For 11 crystals that contain ruthenium, the volume per atom, formation energy and density were computed with PBE in VASP, and the results appear in the table. Unlike the other columns, the mean atomic mass required no calculation beyond the formula.

| crystal | volume per atom (Å³) | formation energy (eV/atom) | mean atomic mass (u) | density (g/cm³) |
|---|---|---|---|---|
| V3RuO6 (R3m) | 20.407 | -1.68 | 35 | 2.8 |
| Co2RuSi6 (P-3m1) | 13.573 | -0.39 | 43 | 5.3 |
| ZrRuMo4N6 (P3m1) | 10.422 | -0.37 | 55 | 8.8 |
| RuMoN2 (Cmc2_1) | 10.068 | 0.07 | 56 | 9.3 |
| NdRuO3 (cubic perovskite) | 12.404 | -1.89 | 59 | 7.9 |
| Al4NiAgRu2 (R-3m) | 13.790 | -0.48 | 60 | 7.2 |
| Al3Rh2Ru (Cmmm) | 13.478 | -0.98 | 65 | 8.0 |
| Co3Cu2Ru (P3m1) | 11.870 | 0.12 | 67 | 9.4 |
| Ru2BSb (P2_1) | 15.337 | 0.18 | 84 | 9.1 |
| NbRu2 (cubic Laves) | 15.622 | -0.03 | 98 | 10.5 |
| TaRu11 (R32) | 14.119 | -0.04 | 108 | 12.7 |

Knowing the volume per atom of a crystal here said little about its mean atomic mass. The volume per atom ranged from 10.068 Å³ for RuMoN2 to 20.407 Å³ for V3RuO6.